Using VASP 6.6.1 and the PBEsol method, we computed the band gap and mean nearest-neighbour distance for 15 crystals of space group Amm2 that contain bromine, and the table gathers them in one place.

```
crystal       band gap (eV)  mean nearest-neighbour distance (Å)
Sr2Fe4P3Br3             0.0                                 2.43
Ba2Fe4P3Br3             0.0                                 2.46
Cu2BrCl                 0.0                                 2.51
Na2PdBr3Cl              0.8                                 2.54
K2PdBrCl3               1.3                                 2.57
Ag2BrF                  0.0                                 2.58
Ag2BrCl                 0.3                                 2.74
Au2BrCl                 0.0                                 2.75
Ag2IBr                  0.2                                 2.78
K2PtI3Br                1.1                                 2.78
Na2BrCl                 3.5                                 2.84
Rb2CaSnBrCl5            2.5                                 2.85
Cs2CdSnBr5Cl            0.5                                 2.95
Tl2BrCl                 1.9                                 3.01
CsPbBr3                 1.6                                 3.11
```

In the series Cu2BrCl 0.0 eV, Ag2BrCl 0.3 eV, Au2BrCl 0.0 eV, only one element changes, moving down a group of the periodic table, but the band gap does not rise or fall consistently. Crystals with a larger band gap tend to have a larger mean nearest-neighbour distance as well. Compare K2PdBrCl3 and Ag2IBr: the band gap is larger for K2PdBrCl3 (1.3 eV, against 0.2 eV), while the mean nearest-neighbour distance is smaller (2.57 Å, against 2.78 Å). If we separate the 3 crystals that contain silver from the rest, the mean band gap comes to 0.2 eV for that group and 1.1 eV for the others.